**Calculated minimum direct gaps of crystals that contain indium**

The following 11 crystals that contain indium are listed with their minimum direct gaps, as calculated with CAM-B3LYP in the program VASP. Before these calculations, the structures were relaxed with a different method, r2SCAN. Mean atomic masses are given for reference. They follow from the chemical formulas and are not results of the calculations.

```json
[
  {"crystal": "AlGaIn2O6", "structure": "P-6m2", "mean atomic mass (u)": 42.23, "minimum direct gap (eV)": 7.1},
  {"crystal": "ScGaIn2O6", "structure": "P-6m2", "mean atomic mass (u)": 44.03, "minimum direct gap (eV)": 6.8},
  {"crystal": "YGaIn2O6", "structure": "P-6m2", "mean atomic mass (u)": 48.43, "minimum direct gap (eV)": 6.4},
  {"crystal": "LuGaIn2O6", "structure": "P-6m2", "mean atomic mass (u)": 57.03, "minimum direct gap (eV)": 6.4},
  {"crystal": "Al2InAsP2", "structure": "Imm2", "mean atomic mass (u)": 50.94, "minimum direct gap (eV)": 4.7},
  {"crystal": "Al2InP2N", "structure": "Imm2", "mean atomic mass (u)": 40.79, "minimum direct gap (eV)": 4.6},
  {"crystal": "GaInAg2S4", "structure": "I-42m", "mean atomic mass (u)": 66.07, "minimum direct gap (eV)": 4.2},
  {"crystal": "InP", "structure": "zinc blende", "mean atomic mass (u)": 72.90, "minimum direct gap (eV)": 3.8},
  {"crystal": "Al2InSbP2", "structure": "Imm2", "mean atomic mass (u)": 58.75, "minimum direct gap (eV)": 3.6},
  {"crystal": "AlGa4In3As8", "structure": "Pm", "mean atomic mass (u)": 78.11, "minimum direct gap (eV)": 3.0},
  {"crystal": "In3SbAsP", "structure": "Cm", "mean atomic mass (u)": 95.35, "minimum direct gap (eV)": 2.6}
]
```

There is a tendency for the minimum direct gap to be smaller where the mean atomic mass is higher. The trend does not hold everywhere. Compared with Al2InP2N, YGaIn2O6 has a higher mean atomic mass (48.43 u against 40.79 u), but its minimum direct gap is larger (6.4 eV against 4.6 eV). Taking the 4 crystals that contain oxygen as a group, their mean minimum direct gap is 6.7 eV. The remaining crystals average 3.8 eV. The minimum direct gap ranges from 2.6 eV for In3SbAsP to 7.1 eV for AlGaIn2O6.